The following table holds work function, mean nearest-neighbour distance and surface energy of 13 films that contain platinum, as computed with r2SCAN in VASP.

```
crystal           crystal structure    film  work function (eV)  mean nearest-neighbour distance (Å)  surface energy (J/m²)
CoPtSi2(001)                   P2_1   4.7 Å               4.965                                2.326                  0.786
PtSi(010)                      Pnma   5.4 Å               4.900                                2.378                  1.565
PtGe2(001)                     Pnnm   7.3 Å               4.662                                2.460                  1.141
Al6NiPt2Ru3(010)               Cmmm  19.2 Å               4.893                                2.540                  1.891
PtRu5(010)                     Pmmn  12.9 Å               5.194                                2.599                  3.149
TaPt3(100)                     Pmmn   4.6 Å               5.374                                2.613                  1.942
SrPtGe3(100)                   I4mm   9.0 Å               4.040                                2.642                  0.784
BaPtGe(001)                   P2_13  13.5 Å               2.900                                2.652                  0.954
PtSn4(110)                     Ccce   5.6 Å               4.473                                2.683                  0.530
Ag2Pt3(001)                    C2/m   4.5 Å               4.310                                2.709                  1.378
CdPt3(111)               Cu3Au type   4.6 Å               5.031                                2.752                  1.430
Au8Pt(001)                   I4/mmm   8.1 Å               5.127                                2.829                  1.153
BaPt(11-20)               NiAs type  10.0 Å               2.323                                2.889                  0.692
```

The table shows the work function mostly following the surface energy: higher surface energy, larger work function. Al6NiPt2Ru3(010) and Au8Pt(001) do not fit the tendency. With the higher surface energy (1.891 J/m² against 1.153 J/m²), Al6NiPt2Ru3(010) still has the smaller work function (4.893 eV against 5.127 eV). The 3 crystals that contain germanium have a mean work function of 3.867 eV. The others average 4.659 eV. The work function spans from 2.323 eV for BaPt(11-20) to 5.374 eV for TaPt3(100).